Results for crystals of space group Pa-3: lattice parameter a and band gap

Calculations were carried out with CP2K at the rev-vdW-DF2 level for 10 crystals of space group Pa-3. The lattice parameter a and band gap obtained are listed below. The mean atomic mass is not a result of the calculations but follows directly from the chemical formula.

```
crystal	a (Å)	mean atomic mass (u)	band gap (eV)
GeN2	4.7501	34	2.140
Te2C	7.5963	89	1.322
PdTe2	6.7309	121	0.000
PtBi2	6.8723	204	0.000
N	5.5533	14	7.335
PtSb2	6.5926	146	0.000
WSe2	6.2370	114	0.000
PdSe2	6.2661	88	0.000
PtP2	5.7522	86	1.080
RuS2	5.6457	55	0.492
```

A tendency is observed for the band gap to be smaller where the mean atomic mass is higher. Te2C goes against this: its mean atomic mass is higher than that of RuS2 (89 u against 55 u), yet its band gap is larger (1.322 eV against 0.492 eV).